For 8 crystals of space group Pc that contain nitrogen, the table gives the formation energy and lattice parameter c as obtained from MACE-MPA-0 calculations carried out with MACE. Unlike the other columns, the mean atomic mass needs no calculation. It is fixed by the formula alone.

| crystal | formation energy (eV/atom) | mean atomic mass (u) | c (Å) |
|---|---|---|---|
| GaInAsN | -0.026 | 68.37 | 6.4521 |
| Cd2SiSnN4 | -0.171 | 53.46 | 5.6970 |
| AlGa2InAs2N2 | -0.304 | 57.39 | 6.2396 |
| Mg2GeSnN4 | -0.506 | 37.00 | 5.7763 |
| Ta2Nb4C3N3 | -0.624 | 67.63 | 7.7899 |
| TaNbN2 | -0.988 | 75.47 | 5.5955 |
| MgZnSi2N4 | -1.050 | 25.24 | 8.1678 |
| Li2GeSnN2O2 | -1.122 | 33.15 | 5.6701 |

The largest lattice parameter c in the table belongs to MgZnSi2N4 (8.1678 Å), the smallest to TaNbN2 (5.5955 Å). Knowing the mean atomic mass of a crystal in this table tells us little about its lattice parameter c. If we separate the 3 crystals that contain tin from the others, their mean lattice parameter c is 5.7145 Å against 6.8490 Å.

A calculation of this kind does not establish that a crystal can be made, and some of the crystals considered here exist only on paper.